**Lattice parameter b and density across crystals of space group Pm that contain ruthenium**

We calculate the lattice parameter b and density of 9 crystals of space group Pm that contain ruthenium with r2SCAN, using VASP 6.6.1, and collect the results in the table below.

| crystal | b (Å) | density (g/cm³) |
|---|---|---|
| RhRu3W2Mo2 | 2.76 | 13.65 |
| HfRuN | 3.20 | 12.24 |
| Ti3TaNbRu5 | 3.10 | 10.23 |
| NiPtRu2Si4 | 3.11 | 8.73 |
| Ni3RuSiGe3 | 3.17 | 8.14 |
| Sc2TaNbRu4Si4 | 4.01 | 7.99 |
| ZrRu3Si2Ge2 | 3.89 | 7.80 |
| Ni3RuSi2Ge2 | 3.13 | 7.64 |
| Al8FeRuOs2 | 4.12 | 7.58 |

Crystals with a larger lattice parameter b tend to have a lower density, although the trend is not strict. HfRuN departs from this trend: its lattice parameter b is larger than that of NiPtRu2Si4 (3.20 Å against 3.11 Å), yet its density is higher (12.24 g/cm³ against 8.73 g/cm³). With 4.12 Å, Al8FeRuOs2 tops the table in lattice parameter b, and RhRu3W2Mo2 comes last with 2.76 Å. HfRuN and Ni3RuSiGe3 have nearly the same lattice parameter b (3.20 Å and 3.17 Å), but their density differs clearly (12.24 g/cm³ against 8.14 g/cm³).